The rows hold 6 crystals of space group I-43m that contain oxygen. Their band gap and lattice parameter a are calculated values, obtained with PBE in VASP. Mean atomic mass comes from the formula alone, not from the calculations. These calculations do not show whether all of these crystals can be made. Some exist only on paper.

| crystal | mean atomic mass (u) | band gap (eV) | a (Å) |
|---|---|---|---|
| Mg4Al6SO12 | 21.01 | 4.08 | 8.620 |
| Ca4Al6O13 | 23.05 | 3.94 | 8.874 |
| Na3CoO3 | 25.13 | 0.69 | 9.607 |
| Na3SbO3 | 34.10 | 3.10 | 9.625 |
| Al6Cd4SO12 | 36.33 | 2.71 | 8.943 |
| Ca4Al6SO12 | 23.75 | 3.73 | 9.096 |

Na3SbO3 has the largest lattice parameter a in the table, 9.625 Å. Mg4Al6SO12 has the smallest lattice parameter a, 8.620 Å. Crystals with a larger band gap tend to have a smaller lattice parameter a. Na3SbO3 and Na3CoO3 go against this. Na3SbO3 has the larger band gap (3.10 eV against 0.69 eV) but the larger lattice parameter a (9.625 Å against 9.607 Å). Of the crystals, 3 contain sulfur. Their mean lattice parameter a is 8.886 Å, against 9.369 Å for the others.